# Lattice parameter a, band gap and lattice parameter b of crystals of space group I2_12_12_1

What the table holds is the lattice parameter a, band gap and lattice parameter b of 6 crystals of space group I2_12_12_1, and every value comes from an LDA calculation run in Quantum ESPRESSO.

| crystal | a (Å) | band gap (eV) | b (Å) |
|---|---|---|---|
| PNO | 4.4065 | 5.0 | 4.7528 |
| CuBSeS | 4.9294 | 1.5 | 5.1369 |
| AsNO | 4.7841 | 2.1 | 5.0782 |
| MgGeSbAs | 6.0331 | 0.3 | 6.1996 |
| CdAsP | 4.5110 | 0.5 | 7.4562 |
| MgGeAsP | 5.7560 | 1.2 | 5.8557 |

As a rough rule in this table, a larger band gap goes along with a smaller lattice parameter b, with some exceptions. One exception is CdAsP against MgGeSbAs: CdAsP has the larger band gap (0.5 eV against 0.3 eV), yet its lattice parameter b is larger, 7.4562 Å against 6.1996 Å. Of all the crystals here, PNO gives the largest band gap, 5.0 eV, and MgGeSbAs the smallest band gap, 0.3 eV.

Some of these crystals exist only on paper, and calculations of this kind cannot tell whether all of them can be made.